### Films that contain tellurium: band gap and electron affinity

All entries are calculated values: the band gap and electron affinity of 12 films that contain tellurium, computed with r2SCAN using GPAW 26.7.0.

| crystal | crystal structure | film | band gap (eV) | electron affinity (eV) |
|---|---|---|---|---|
| MgZn2Te3(11-20) | P3m1 | 4.4 Å | 3.03 | 2.8 |
| ZnCdTe2(100) | Pmn2_1 | 4.5 Å | 2.84 | 3.0 |
| KNaTe(001) | Pnma | 13.9 Å | 2.38 | 1.3 |
| MgCd2Te2Se(11-20) | P3m1 | 6.7 Å | 2.25 | 3.5 |
| Cd2TeSe(11-20) | P3m1 | 8.9 Å | 1.91 | 3.9 |
| SrTe(110) | rock salt | 11.9 Å | 1.82 | 2.4 |
| Cs2TeI6(111) | Fm-3m | 13.4 Å | 1.78 | 4.2 |
| ZnCd2Te2Se(010) | Imm2 | 8.8 Å | 1.55 | 3.9 |
| Mg4HgTe5(100) | I-4 | 15.3 Å | 1.02 | 4.8 |
| GaTlTe2(100) | I4/mcm | 12.5 Å | 0.99 | 4.6 |
| Ge2TeSe(010) | Cm | 8.1 Å | 0.97 | 4.1 |
| Pb4TeSeS2(100) | C2/m | 21.1 Å | 0.89 | 4.3 |

A larger band gap is, for most entries, accompanied by a smaller electron affinity. One exception concerns MgZn2Te3(11-20) and KNaTe(001). The band gap is larger for MgZn2Te3(11-20) (3.03 eV) than for KNaTe(001) (2.38 eV), whereas the electron affinity is larger for MgZn2Te3(11-20) (2.8 eV) than for KNaTe(001) (1.3 eV). MgZn2Te3(11-20) and Pb4TeSeS2(100) mark the two ends of the band gap range, at 3.03 eV and 0.89 eV respectively.